### A table of maximum shift of a host atom and outward shift of the neighbours for point defects in crystals that contain scandium

Here we present maximum shift of a host atom and outward shift of the neighbours for 10 point defects in crystals that contain scandium, all calculated with PBEsol in VASP 6.6.1.

```
crystal,crystal structure,defect,max. shift of a host atom (Å),mean outward shift of neighbours (Å)
ScInN2,R-3m,"N vacancy, −2% biaxial strain in the (0001) plane, cell of 27 atoms",0.11,0.02
YSc4In2N7,Cm,"N vacancy (next to 2 In and 4 Sc), cell of 27 atoms",0.12,0.05
ScNiSb,half-Heusler,"Ni-on-Sc antisite, cell of 24 atoms",0.05,-0.02
Sc3Al2N5,R-3m,"Al vacancy, cell of 39 atoms",0.12,0.11
ScAl2GaO6,Cm,"Al vacancy (site 2 of 2), cell of 29 atoms",0.29,0.12
YSc4N5,R-3m,"N vacancy (site 3 of 3), cell of 29 atoms",0.11,0.11
ScAlGa2N4,P-42m,"Sc-on-Al antisite, cell of 32 atoms",0.15,0.15
Y2ScInN4,R3m,"N vacancy (next to 6 Y), cell of 31 atoms",0.06,0.06
Sc5InN6,P-3m1,"In-on-Sc antisite (site 1 of 3), cell of 36 atoms",0.08,0.06
Sc2ZnSiO6,P2_1/c,"Si vacancy, cell of 39 atoms",0.28,0.17
```

Crystals with a larger maximum shift of a host atom tend to have a larger outward shift of the neighbours as well. The trend does not hold for the N vacancy in ScInN2 and the N vacancy in Y2ScInN4. Although the N vacancy in ScInN2 has the larger maximum shift of a host atom (0.11 Å versus 0.06 Å), its outward shift of the neighbours of 0.02 Å is smaller than the 0.06 Å of the N vacancy in Y2ScInN4. We see the same departure for the N vacancy in YSc4In2N7 compared with the N vacancy in YSc4N5. The maximum shift of a host atom is larger for the N vacancy in YSc4In2N7 (0.12 Å against 0.11 Å), yet the outward shift of the neighbours is smaller for the N vacancy in YSc4In2N7 (0.05 Å against 0.11 Å). On average, the maximum shift of a host atom is 0.11 Å for the 7 crystals that contain nitrogen and 0.21 Å for the others.